This table gives densities of states near the Fermi level for 7 crystals that contain molybdenum. Calculations done in Quantum ESPRESSO at the LDA level. Relaxation was done separately, with PBEsol. The mean atomic mass column comes from the formula, not from the calculations.

```
crystal          DOS within 0.2 eV of the Fermi level (states/eV per atom)  mean atomic mass (u)
PtRhMo6 (Pm-3)                                                        1.18                109.21
AlGaMo6 (Pm-3)                                                        0.44                 84.05
MnMoB2 (I-4m2)                                                        0.39                 43.13
HfMo2N3 (Immm)                                                        0.46                 68.74
NbRu6Mo (P-6m2)                                                       1.23                 99.41
ZrTiMoN3 (I4mm)                                                       0.50                 46.18
MoSiC2 (P6_3mc)                                                       0.35                 37.01
```

The density of states near the Fermi level of NbRu6Mo is the highest here, 1.23 states/eV per atom. That of MoSiC2 is the lowest, 0.35 states/eV per atom. Mean atomic mass and density of states near the Fermi level tend to rise together here. There are exceptions. Compare AlGaMo6 and ZrTiMoN3. AlGaMo6 has the higher mean atomic mass, 84.05 u against 46.18 u. But its density of states near the Fermi level is lower, 0.44 states/eV per atom against 0.50 states/eV per atom.